### Iron-doped crystals: calculated substitution energy, distance to the site's neighbours and change in volume per atom

For 9 iron-doped crystals we calculated the substitution energy, distance to the site's neighbours and change in volume per atom with PBE, using the unnamed code, and the results are collected in the table below.

```
crystal,crystal structure,defect,substitution energy (eV),mean distance to neighbours (Å),change in volume (%)
TiTaAl4,Amm2,"Fe-doped, cell of 36 atoms",0.0,2.80,-0.812
AlNi,R-3m,"Fe-doped, +1.6% biaxial strain in the (0001) plane, cell of 32 atoms",0.7,2.65,0.196
Ni4Si3Ge,R3,"Fe-doped, cell of 32 atoms",-0.4,2.60,-0.760
Al8CoCuRu2,P4/mmm,"Fe-doped, cell of 48 atoms",0.5,2.50,-0.805
YGa5Co,P4/mmm,"Fe-doped, cell of 28 atoms",0.4,2.47,0.199
In6SbAs2P3,P31m,"Fe-doped, cell of 36 atoms",1.3,2.45,-1.677
CoPtSi4,R-3m,"Fe-doped, cell of 24 atoms",0.3,2.33,0.087
Co3NiSi8,I4/mmm,"Fe-doped, cell of 48 atoms",0.5,2.31,-0.069
TiCoNiSi6,P3m1,"Fe-doped, cell of 36 atoms",0.4,2.30,0.119
```

The highest substitution energy in the table belongs to Fe-doped In6SbAs2P3, at 1.3 eV, while Fe-doped Ni4Si3Ge has the lowest, at -0.4 eV. No consistent trend links the substitution energy to the distance to the site's neighbours in these data.